On the electron affinity, ionisation energy and minimum direct gap of films with (110) faces

The following table gives calculated values of the electron affinity, ionisation energy and minimum direct gap for 10 films with (110) faces. All calculations were carried out with HSE03 in VASP 6.6.1. All structures used here had first been relaxed with r2SCAN.

| crystal | crystal structure | film | electron affinity (eV) | ionisation energy (eV) | minimum direct gap (eV) |
|---|---|---|---|---|---|
| BAs(110) | zinc blende | 8.5 Å | 4.527 | 5.57 | 1.896 |
| GaCuTe2(110) | I-42d | 8.5 Å | 3.670 | 5.20 | 1.708 |
| Sn4PbSe5(110) | I4/mmm | 12.0 Å | 3.376 | 4.29 | 0.914 |
| CuInS2(110) | I-42d | 3.9 Å | 3.696 | 5.95 | 2.250 |
| AlP(110) | zinc blende | 5.8 Å | 4.984 | 5.92 | 1.073 |
| ZrSnS4(110) | Imma | 5.1 Å | 4.500 | 6.52 | 2.088 |
| ZnO(110) | rock salt | 7.6 Å | 4.870 | 5.76 | 1.023 |
| ZnSnSb2(110) | I-42d | 4.5 Å | 4.202 | 5.09 | 1.187 |
| TlPbI3(110) | Cmcm | 8.7 Å | 3.303 | 6.38 | 3.089 |
| InSb(110) | zinc blende | 4.6 Å | 3.584 | 5.09 | 1.793 |

Of all the crystals listed, TlPbI3(110) had the largest minimum direct gap and Sn4PbSe5(110) the smallest. Crystals with a higher ionisation energy tended to have a larger minimum direct gap as well. An exception was found in ZnO(110) and InSb(110). Although the ionisation energy was higher for ZnO(110) (5.76 eV) than for InSb(110) (5.09 eV), the minimum direct gap of ZnO(110) was smaller: 1.023 eV against 1.793 eV. A further exception was AlP(110). Its ionisation energy (5.92 eV) was higher than that of BAs(110) (5.57 eV), yet its minimum direct gap (1.073 eV) was smaller than the 1.896 eV found for BAs(110). The ionisation energy of CuInS2(110), 5.95 eV, lay close to that of AlP(110), 5.92 eV. Their minimum direct gap, on the other hand, was clearly different: 2.250 eV against 1.073 eV.